# Crystals that contain ruthenium and their volume per atom and density

This table presents the volume per atom and density of 11 crystals that contain ruthenium. The values were computed with PBEsol using VASP. Mean atomic masses are fixed by the chemical formula and therefore require no calculation.

```
crystal     structure  volume per atom (Å³)  mean atomic mass (u)  density (g/cm³)
LaRu2Ge2       I4/mmm                  18.3                    97              8.8
Ta2RuOs          Imm2                  15.7                   163             17.2
Ru3WGe4            R3                  14.4                    97             11.2
PtRu2            C2/m                  13.9                   132             15.8
NbAl4Ru5         P4/m                  13.7                    71              8.6
RuWMoO9          P4mm                  13.4                    44              5.4
CoNiRuSi6        P3m1                  13.4                    43              5.3
CoAgRu           I4mm                  13.4                    89             11.1
Co6RhRu          Pmm2                  11.2                    70             10.3
MnCo2Ni4Ru      P-4m2                  11.0                    64              9.6
Cr4FeRu3N2     I4/mmm                  10.8                    60              9.1
```

As a rule, those crystals whose volume per atom is larger also have a mean atomic mass that is higher. An exception is CoNiRuSi6 compared with MnCo2Ni4Ru. Its volume per atom is larger: 13.4 Å³ versus 11.0 Å³. Its mean atomic mass is lower: 43 u versus 64 u.

With volumes per atom of 13.9 Å³ and 13.7 Å³, PtRu2 and NbAl4Ru5 are almost alike in this respect, whereas their mean atomic masses, 132 u and 71 u, are clearly apart. The volume per atom ranges from 10.8 Å³ for Cr4FeRu3N2 to 18.3 Å³ for LaRu2Ge2. Splitting the table into the 4 crystals that contain cobalt and the remainder gives mean volumes per atom of 12.2 Å³ and 14.3 Å³, respectively.

Such calculations leave open whether every crystal listed can be made. Some exist only on paper.